This table brings together the band gaps of 11 crystals that contain sulfur. The numbers come from calculations with revTPSS in VASP 6.6.1. All calculations start from structures relaxed earlier with r2SCAN. The column with the mean atomic mass needs no calculation, since it follows from the chemical formula.

| crystal | mean atomic mass (u) | band gap (eV) |
|---|---|---|
| MgZnS2 (P4/mmm) | 38.45 | 0.000 |
| BaAg2GeSeS3 (Cm) | 75.11 | 0.557 |
| Pb6SeS5 (C2/m) | 123.54 | 0.406 |
| Cd3Se2S (Cmc2_1) | 87.87 | 0.970 |
| LuPb2AsS6 (P4/mmm) | 85.67 | 0.000 |
| Ge2BiSbS5 (Cm) | 70.70 | 0.418 |
| Pb2SeS (R-3m) | 131.36 | 0.400 |
| CdHgS2 (Pmn2_1) | 94.28 | 0.398 |
| SrS (rock salt) | 59.84 | 2.522 |
| BaPdS3 (P6_3/mmc) | 67.99 | 0.272 |
| PbS (rock salt) | 119.63 | 0.417 |

We see no clear connection between the band gap and the mean atomic mass across these crystals. Ge2BiSbS5 and PbS have nearly the same band gap (0.418 eV and 0.417 eV), but their values of mean atomic mass differ clearly: 70.70 u against 119.63 u.